Films with (001) faces: density of states near the Fermi level and surface energy

Here are 15 films with (001) faces. For each one the table gives the density of states near the Fermi level and surface energy. These are calculated values, from PBE runs in VASP.

```
crystal       crystal structure    film  DOS within 0.2 eV of the Fermi level (states/eV per atom)  surface energy (J/m²)
Na(001)                   Pm-3n   4.1 Å                                                        1.0                    0.2
ScSb(001)             rock salt   8.8 Å                                                        0.2                    0.5
NiAs2(001)                 Pa-3   8.7 Å                                                        0.4                    0.7
GdN(001)              rock salt  15.0 Å                                                        0.0                    0.9
TiAl4(001)                 Immm  14.0 Å                                                        0.8                    1.3
NbC(001)              rock salt   9.0 Å                                                        0.4                    1.4
Ti(001)                     fcc  12.3 Å                                                        2.1                    1.6
Pt(001)                     fcc   7.9 Å                                                        1.9                    1.8
Ti2N(001)              I4_1/amd  11.1 Å                                                        0.6                    1.9
TaB(001)              rock salt   4.6 Å                                                        0.3                    2.4
FeCo4(001)                 Immm   6.3 Å                                                        1.1                    2.4
RhRu3(001)                 Cmcm   6.5 Å                                                        1.3                    2.5
Ti3CN2(001)                Immm   9.1 Å                                                        0.5                    2.6
ZrTi2N3(001)               Immm  13.9 Å                                                        0.4                    2.7
WB(001)                    Cmcm   6.2 Å                                                        0.6                    3.4
```

WB(001) has the highest surface energy in the table, at 3.4 J/m². Na(001) has the lowest surface energy, at 0.2 J/m². Knowing the density of states near the Fermi level of a crystal here does not help to guess its surface energy.